**Calculated elastic constant C44, band gap and volume per atom for crystals of four elements**

Calculated data: elastic constant C44, band gap and volume per atom of 12 crystals of four elements. Method: PBE. Program: VASP. Mean atomic mass does not depend on the calculations. The formula fixes it.

| crystal | structure | C44 (GPa) | mean atomic mass (u) | band gap (eV) | volume per atom (Å³) |
|---|---|---|---|---|---|
| ZnHgTeS | P-4m2 | 11.96 | 106.41 | 0.000 | 28.0 |
| ZnCdHgSe3 | P3m1 | 14.50 | 102.55 | 0.000 | 28.0 |
| AlCuWMo | F-43m | 93.68 | 92.58 | 0.000 | 14.9 |
| AlIn2SbAs2 | I-4m2 | 32.02 | 88.04 | 0.000 | 29.5 |
| Mg2Cd2TeSe3 | P3m1 | 12.56 | 79.74 | 0.925 | 30.1 |
| TiPbSeO2 | P4/mmm | 26.06 | 73.21 | 0.000 | 16.9 |
| Cs2NaBiF6 | Fm-3m | 15.78 | 61.18 | 5.033 | 20.4 |
| Ba2MgTeO6 | Fm-3m | 89.99 | 52.26 | 1.824 | 13.8 |
| NaLiAl2Se4 | P4/mmm | 27.19 | 49.97 | 0.000 | 19.7 |
| MgZnIn4O8 | F-43m | 69.73 | 48.35 | 1.469 | 13.2 |
| SrLi4Se2Br2 | P4/mmm | 6.33 | 48.13 | 2.698 | 26.1 |
| BaLiGaF6 | P312 | 30.60 | 36.44 | 6.138 | 15.3 |

There is a tendency here. Crystals with a larger volume per atom usually have a lower elastic constant C44. AlIn2SbAs2 goes against this: its volume per atom is larger than that of Cs2NaBiF6 (29.5 Å³ against 20.4 Å³), yet its elastic constant C44 is higher (32.02 GPa against 15.78 GPa). For elastic constant C44, the top value is 93.68 GPa, for AlCuWMo. The bottom value is 6.33 GPa, for SrLi4Se2Br2.